Densities of crystals of three elements

The values in the following table, the densities of 12 crystals of three elements, were obtained from PBE calculations in the unnamed plane-wave code. The mean atomic mass listed here follows from the formula and is not an outcome of the calculations.

\begin{tabular}{lrr}
\hline
crystal & mean atomic mass (u) & density (g/cm³) \\
\hline
Ca2PbO4 (Pbam) & 50 & 5.8 \\
Ga2InAs3 (I-4m2) & 80 & 5.2 \\
Mg6InCd (P4/mmm) & 47 & 3.4 \\
Li2GeS3 (Cc) & 30 & 2.4 \\
AlBO3 (R-3c) & 17 & 3.5 \\
ZnCdSe2 (Pmn2\_1) & 84 & 5.3 \\
GeSn5C4 (I-4) & 71 & 6.4 \\
Si4SnC3 (Cm) & 33 & 3.9 \\
Re3MoO12 (P4/mmm) & 53 & 6.5 \\
PdPtTe2 (P-3m1) & 139 & 10.4 \\
Hf3NbO8 (P2/m) & 63 & 8.3 \\
SmLuIn2 (Heusler) & 139 & 8.4 \\
\hline
\end{tabular}

Crystals with a higher mean atomic mass tend to have a higher density as well. One exception is Ga2InAs3, which has a higher mean atomic mass than Re3MoO12 (80 u against 53 u) but a lower density (5.2 g/cm³ against 6.5 g/cm³). The atoms of Ga2InAs3 are heavier than those of Re3MoO12, yet Ga2InAs3 is the less dense crystal. The reason is its volume per atom of 25.6 Å³, compared with 13.5 Å³ for Re3MoO12, since density is the mean atomic mass divided by this volume.

Since PBE usually overestimates volumes a little, the densities obtained with it are usually slightly too low.